## Values of minimum optical phonon frequency and formation energy for crystals of three elements

Calculations with PET-OMAD-S in UPET 0.3.1 gave minimum optical phonon frequency and formation energy for 14 crystals of three elements. The table collects the results. The column of mean atomic mass needs no calculation. The formula fixes it.

| crystal | structure | min. optical phonon at Γ (cm⁻¹) | formation energy (eV/atom) | mean atomic mass (u) |
|---|---|---|---|---|
| Si3Sn2C3 | P3m1 | −266.51 | 1.135 | 45 |
| CuAg2Sn | Pmm2 | 67.60 | 0.014 | 99 |
| Cd4P2Se | P-6m2 | −67.34 | −0.086 | 84 |
| Ag3PdSn4 | P2/m | 29.24 | −0.126 | 113 |
| RuWN | P4/nmm | 71.96 | −0.192 | 100 |
| TaCu3Te4 | P-43m | 53.48 | −0.197 | 110 |
| InAuSn | Amm2 | 26.78 | −0.202 | 144 |
| NbAl6W | P4/mmm | 115.17 | −0.276 | 55 |
| Hf3Pb3N8 | Imm2 | 36.41 | −0.356 | 91 |
| Hf7NbSi8 | Pmmm | −41.56 | −0.517 | 98 |
| Cd5Se4S | R3m | 23.50 | −0.574 | 91 |
| HfCu4S4 | I-42m | 66.69 | −0.627 | 62 |
| LaScSn | I4/mmm | 56.34 | −0.653 | 101 |
| Pt8Si3Ge | P2/m | 47.70 | −0.656 | 143 |

The minimum optical phonon frequency ranges from −266.51 cm⁻¹ for Si3Sn2C3 to 115.17 cm⁻¹ for NbAl6W. No clear link between the minimum optical phonon frequency and the formation energy appears in these data. The mean minimum optical phonon frequency is −86.79 cm⁻¹ for crystals that contain silicon. There are 3 of them. The remaining crystals average 43.62 cm⁻¹.

Some phonon frequencies in the table may be negative. Each negative value represents an imaginary frequency. An imaginary frequency marks the structure as unstable in this form.